The following table contains the densities of states near the Fermi level of 6 crystals that contain indium. These values were obtained by calculation with HSEsol, run in the unnamed code. The structures used here had previously been relaxed with r2SCAN. The mean atomic mass given in the table was not a result of the calculations but followed from the chemical formula.

| crystal | structure | mean atomic mass (u) | DOS within 0.2 eV of the Fermi level (states/eV per atom) |
|---|---|---|---|
| InNiAu2 | P4/mmm | 141.86 | 0.41 |
| InSnBi | I4mm | 147.50 | 0.46 |
| Nb8In | I4/mmm | 95.34 | 0.81 |
| InCuAu2 | P4/mmm | 143.08 | 0.24 |
| InAu2Pd | P4/mmm | 153.79 | 0.35 |
| Sc6In2O | Fm-3m | 57.26 | 0.85 |

The mean atomic mass and the density of states near the Fermi level generally moved in opposite directions: a higher mean atomic mass mostly went with a lower density of states near the Fermi level. Compared with InNiAu2, InSnBi had a higher mean atomic mass, 147.50 u against 141.86 u, and yet a higher density of states near the Fermi level, 0.46 states/eV per atom against 0.41 states/eV per atom, contrary to the tendency. Averaged over the 3 crystals that contain gold, the density of states near the Fermi level was 0.33 states/eV per atom, and over the remaining ones 0.71 states/eV per atom. The density of states near the Fermi level ranged from 0.24 states/eV per atom for InCuAu2 to 0.85 states/eV per atom for Sc6In2O.